The table below lists the minimum direct gap, volume per atom and elastic constant C13 of 16 crystals of four elements, which we calculate with PBEsol in VASP.

```
crystal      structure  minimum direct gap (eV)  volume per atom (Å³)  C13 (GPa)
Ga3In2As4P       I-4m2                     0.15                 24.29      49.04
BeCd5Te4Se2       P3m1                     0.25                 30.13      32.43
GaInCu2S4        I-42m                     0.26                 19.47      68.26
YSc2AlN4        I4/mmm                     0.28                 11.44     123.67
TaPbNO2         P4/mmm                     0.53                 13.24     115.44
Al3CuAs2Te2      P-4m2                     0.76                 24.86      50.69
Mg2Cd2HgS5         R3m                     0.87                 24.03      42.41
AlCdAsSe           R3m                     1.03                 25.18      39.14
Sc2AlGaSe6          R3                     1.24                 22.33      28.94
AlGa2As2P        I-4m2                     1.27                 21.87      54.42
KLiZnTe2         I-4m2                     1.59                 27.67      11.74
ZnCu2SiS4          I-4                     1.63                 17.59      75.16
KNa2AuO2          I4mm                     2.29                 18.19      35.26
MgZrAl2O6       P4/mmm                     2.65                  9.50     118.36
Al2GaB3N6         P3m1                     3.61                  8.32     111.00
La2MgSiO6          R-3                     4.18                 10.94     101.39
```

The elastic constant C13 is highest for YSc2AlN4, at 123.67 GPa, and lowest for KLiZnTe2, at 11.74 GPa. The elastic constant C13 and the volume per atom largely run against each other: a higher elastic constant C13 usually comes with a smaller volume per atom. The tendency does not hold for Al3CuAs2Te2 and KNa2AuO2. With 50.69 GPa against 35.26 GPa, Al3CuAs2Te2 has the higher elastic constant C13, yet its volume per atom is larger: 24.86 Å³ against 18.19 Å³. Splitting the table, we find a mean elastic constant C13 of 116.70 GPa for the 3 crystals that contain nitrogen and of 54.40 GPa for the rest.